## Computed density of states near the Fermi level and change in volume per atom for a set of point defects in crystals that contain tin

For 16 point defects in crystals that contain tin, we report the density of states near the Fermi level and change in volume per atom as obtained from calculations with PBE, run in VASP 6.6.1.

| crystal | crystal structure | defect | DOS within 0.4 eV of the Fermi level (states/eV per atom) | change in volume (%) |
|---|---|---|---|---|
| CuAu5Sn6 | R-3 | 20% Zn | 0.385 | -0.922 |
| Cu3Sn2Bi | P-3m1 | 8.33% As | 0.413 | -0.776 |
| GeSn2C | P-4m2 | 25% N | 0.238 | 0.336 |
| GeSn7 | P-43m | P-doped, cell of 32 atoms | 0.137 | -0.078 |
| Si4Ge2SnC3 | P3m1 | 25% Ga | 0.140 | 3.114 |
| CuAu2Sn3 | P-31m | 12.5% Ga | 0.389 | 0.535 |
| CdSn5O6 | Pmm2 | Bi-doped, cell of 24 atoms | 0.126 | -1.969 |
| SiGe2Sn | P3m1 | Ta-doped, cell of 36 atoms | 0.182 | -0.903 |
| Hf2SnC | P6_3/mmc | 25% Pb | 0.368 | 0.952 |
| SiGe4Sn3 | P-43m | 12.5% P | 0.176 | -0.117 |
| CuAg11Sn4 | Pmm2 | 25% Ge | 0.257 | -1.971 |
| AuSn2 | Pbca | In-doped, cell of 24 atoms | 0.405 | 0.164 |
| Si3GeSnC3 | Pm | 8.33% B | 0.080 | 0.889 |
| Au5Sn | R32 | 20% Cu | 0.281 | -4.950 |
| Mg6CuSn | Amm2 | 4.17% In | 0.389 | 0.197 |
| MgSnBi2 | R3m | Sb-doped, cell of 28 atoms | 0.266 | -0.597 |

Of all entries, Cu3Sn2Bi with 8.33% As has the highest density of states near the Fermi level, at 0.413 states/eV per atom, while Si3GeSnC3 with 8.33% B has the lowest density of states near the Fermi level, at 0.080 states/eV per atom. The densities of states near the Fermi level do not follow the changes in volume per atom in any clear way across this set. Splitting the table into the 6 crystals that contain germanium and all others gives mean densities of states near the Fermi level of 0.159 states/eV per atom and 0.328 states/eV per atom, respectively.